### Computed minimum optical phonon frequency, effective hole mass and maximum zone-centre phonon frequency without LO shift for a set of crystals that contain sulfur

For 9 crystals that contain sulfur we collect here the minimum optical phonon frequency, effective hole mass and maximum zone-centre phonon frequency without LO shift, obtained from calculations with r2SCAN+rVV10 in VASP 6.6.1.

| crystal | structure | min. optical phonon at Γ (cm⁻¹) | hole mass (mₑ) | max. phonon at Γ, no LO shift (cm⁻¹) |
|---|---|---|---|---|
| Pb2SeS | P4/nmm | 15.46 | 0.137 | 185.1 |
| BiSbTe2S | R3m | 38.65 | 0.175 | 204.8 |
| In2SeS | P-6m2 | 19.27 | 0.282 | 281.2 |
| PbS | P6_3mc | 31.80 | 0.400 | 247.7 |
| PtSnSe2S2 | P2/m | 96.71 | 0.538 | 311.5 |
| HfPtS4 | P2/m | −67.41 | 0.657 | 352.0 |
| MoSeS | P-6m2 | 28.45 | 0.809 | 459.5 |
| HfSnS4 | P-3m1 | 24.43 | 0.922 | 361.3 |
| SiS2 | Ibam | 82.00 | 1.529 | 622.5 |

Crystals with a larger effective hole mass mostly show a higher maximum zone-centre phonon frequency without LO shift too, even if a few do not follow this pattern. A counterexample is provided by PbS and In2SeS. With an effective hole mass of 0.400 mₑ, PbS lies above In2SeS at 0.282 mₑ, but its maximum zone-centre phonon frequency without LO shift, at 247.7 cm⁻¹, is lower than the 281.2 cm⁻¹ found for In2SeS. The effective hole mass is largest for SiS2 (1.529 mₑ) and smallest for Pb2SeS (0.137 mₑ). Readers new to such tables should know that negative entries stand for imaginary frequencies. An imaginary frequency means the structure is not stable in the form given.